Calculations with the unnamed plane-wave code at the PBEsol level furnish the maximum zone-centre phonon frequency without LO shift and c-axis product of resistivity and mean free path of the 9 crystals that contain aluminium collected in the following table. Unlike the other columns, the mean atomic mass is fixed by the formula alone and was not calculated.

| crystal | max. phonon at Γ, no LO shift (cm⁻¹) | mean atomic mass (u) | c-axis product of resistivity and mean free path (×10⁻¹⁶ Ω m²) |
|---|---|---|---|
| TiAlW2 (P4/mmm) | 357.8 | 110.6 | 5.341 |
| TaAlRhRu (P4mm) | 340.0 | 103.0 | 8.897 |
| NbAlRhRu (P4mm) | 347.5 | 81.0 | 11.562 |
| AlRu2Mo (P4/mmm) | 329.5 | 81.3 | 8.131 |
| TaAl4W (P4/mmm) | 343.3 | 78.8 | 15.545 |
| TiTaAlW (P4mm) | 311.2 | 109.9 | 21.323 |
| CaAl2Ga2 (P-3m1) | 264.4 | 46.7 | 21.713 |
| AlCuPt (P3m1) | 349.2 | 95.2 | 7.678 |
| Al3PN2 (P3m1) | 691.5 | 23.3 | 49.417 |

On the whole, crystals with a larger c-axis product of resistivity and mean free path have a lower mean atomic mass, though the tendency is not without exceptions. Compare TiTaAlW with AlRu2Mo: the c-axis product of resistivity and mean free path is larger for TiTaAlW (21.323 ×10⁻¹⁶ Ω m², against 8.131 ×10⁻¹⁶ Ω m²), whereas the mean atomic mass is higher (109.9 u, against 81.3 u). Consider TiTaAlW and CaAl2Ga2. Their c-axis products of resistivity and mean free path are nearly equal, 21.323 ×10⁻¹⁶ Ω m² against 21.713 ×10⁻¹⁶ Ω m², whereas their mean atomic masses, 109.9 u against 46.7 u, are not. No crystal in the table exceeds Al3PN2 in c-axis product of resistivity and mean free path (49.417 ×10⁻¹⁶ Ω m²), and none falls below TiAlW2 (5.341 ×10⁻¹⁶ Ω m²).